Films that contain nickel: density of states near the Fermi level, work function, surface energy and mean nearest-neighbour distance

This brief covers 13 films that contain nickel. For each, it gives density of states near the Fermi level, work function, surface energy and mean nearest-neighbour distance. The values come from r2SCAN calculations run in VASP.

| crystal | crystal structure | film | DOS within 0.2 eV of the Fermi level (states/eV per atom) | work function (eV) | surface energy (J/m²) | mean nearest-neighbour distance (Å) |
|---|---|---|---|---|---|---|
| Ni2BiAs(11-20) | P-6m2 | 7.6 Å | 0.615 | 4.626 | 0.805 | 2.41 |
| Ni3Sn4(001) | C2/m | 10.0 Å | 0.544 | 4.355 | 0.983 | 2.54 |
| KNi2Sb2P2(100) | Immm | 15.7 Å | 0.459 | 3.864 | 0.849 | 2.44 |
| Ni2Cu3(001) | C2/m | 11.8 Å | 0.935 | 4.520 | 2.550 | 2.44 |
| La2InNi2(100) | P4/mbm | 7.5 Å | 0.718 | 2.567 | 1.109 | 2.59 |
| NiRuSiGe(100) | P2_1 | 4.6 Å | 0.574 | 4.443 | 1.983 | 2.33 |
| ZnNi(110) | P4/mmm | 7.5 Å | 0.484 | 4.540 | 1.877 | 2.45 |
| HfNi2Si2(100) | I4/mmm | 5.6 Å | 0.693 | 4.646 | 2.424 | 2.32 |
| Ni2Cu5(100) | C2/m | 8.2 Å | 0.628 | 4.567 | 1.968 | 2.45 |
| TiAl2CoNi2(010) | Amm2 | 8.1 Å | 0.717 | 4.598 | 1.974 | 2.36 |
| NiMo2(101) | I4/mcm | 7.4 Å | 1.048 | 4.557 | 2.842 | 2.43 |
| Zr2Ni(101) | I4/mcm | 6.0 Å | 1.099 | 3.536 | 1.850 | 2.60 |
| TiNiSi4(101) | P4/mmm | 6.3 Å | 0.345 | 4.998 | 1.442 | 2.35 |

Sorting by mean nearest-neighbour distance roughly reverses the order by work function. The crystals with a larger mean nearest-neighbour distance mostly show a smaller work function. Ni2Cu5(100) goes against this trend. Its mean nearest-neighbour distance is larger than that of NiRuSiGe(100), 2.45 Å against 2.33 Å. Yet its work function is larger, 4.567 eV against 4.443 eV. For mean nearest-neighbour distance, Zr2Ni(101) leads with 2.60 Å. HfNi2Si2(100) comes last with 2.32 Å.